**Results for crystals that contain lithium: density, volume per atom and band gap**

Calculated density, volume per atom and band gap for 17 crystals that contain lithium are given in the table. The calculations used HISS as implemented in the unnamed code.

```
crystal              density (g/cm³)  volume per atom (Å³)  band gap (eV)
KLiNb2O6 (R3)                  4.379                  12.4           4.78
Li3CoNi5Ge3 (Imm2)             7.594                  10.8           0.00
LiPt8 (I4/mmm)                19.899                  14.5           0.00
LiNbO3 (R3c)                   4.726                  10.4           5.90
LiGa2AgSe4 (I-4)               4.952                  23.9           2.83
LiAu8 (I4/mmm)                17.131                  17.0           0.00
LiNbO2 (P6_3/mmc)              5.848                   9.4           2.75
Li3AlGa2O6 (P-31m)             4.552                   8.6           7.77
LiCo2Ge (Heusler)              7.969                  10.3           0.00
LiCoNiGe (F-43m)               7.787                  10.5           0.00
Li3Co4Ni2Ge3 (Imm2)            7.862                  10.4           0.00
Li3N (ReO3 type)               1.023                  14.1           2.22
LiLaO2 (P6_3/mmc)              4.176                  17.7           5.21
LiNi2Ge (Heusler)              7.512                  10.9           0.00
LiGaSe2 (I-42d)                4.227                  23.0           3.70
KLiMnCl6 (P312)                2.184                  26.5           2.76
Li2Al2SeS3 (C2)                2.477                  20.4           4.75
```

On the whole, the density runs against the band gap: where the band gap is larger, the density is usually lower. This does not hold for LiNbO3 and Li3N. Although the band gap of LiNbO3 is larger (5.90 eV compared with 2.22 eV), its density is higher (4.726 g/cm³ compared with 1.023 g/cm³).